# Crystals of space group P3m1 that contain sulfur: formation energy and minimum optical phonon frequency

For 15 crystals of space group P3m1 that contain sulfur, the formation energy and minimum optical phonon frequency were calculated with PBEsol using the unnamed code, and the results are collected in the following table.

```
crystal     formation energy (eV/atom)  min. optical phonon at Γ (cm⁻¹)
Mg2ZnCdS4                        -1.06                               38
MgZn3TeS3                        -0.82                               42
Zn3CdSeS3                        -0.72                               40
MgCd5Se3S3                       -0.71                               23
Zn2Cd2TeS3                       -0.56                               26
Zn6Te3Se2S                       -0.51                               27
Cd4Pb2SeS5                       -0.51                              -25
Zn3Te2S                          -0.48                               38
ZnHgSeS                          -0.43                               18
Cd3Te2S                          -0.43                               25
MgCu3Se2S2                       -0.42                               37
Zn5CdTe5S                        -0.41                               23
Sn6Te2Se3S                       -0.39                               19
Hg6Se5S                          -0.20                               16
Hg3Te2S                          -0.13                               17
```

The formation energy ranges from -1.06 eV/atom for Mg2ZnCdS4 to -0.13 eV/atom for Hg3Te2S. A higher minimum optical phonon frequency usually goes together with a lower formation energy in this table. The comparison of Zn5CdTe5S with Cd4Pb2SeS5 runs against this pattern. Although Zn5CdTe5S has a higher minimum optical phonon frequency (23 cm⁻¹ versus -25 cm⁻¹), its formation energy of -0.41 eV/atom is higher than that of Cd4Pb2SeS5 (-0.51 eV/atom). The 3 crystals that contain mercury have a mean formation energy of -0.25 eV/atom, compared with -0.58 eV/atom for the others. In the series Zn3Te2S -0.48 eV/atom, Cd3Te2S -0.43 eV/atom, Hg3Te2S -0.13 eV/atom, only one element changes, moving down a group of the periodic table, and the formation energy rises at each step.

By convention, the table gives imaginary phonon frequencies as negative values. When a structure has an imaginary frequency, it is not stable in that form.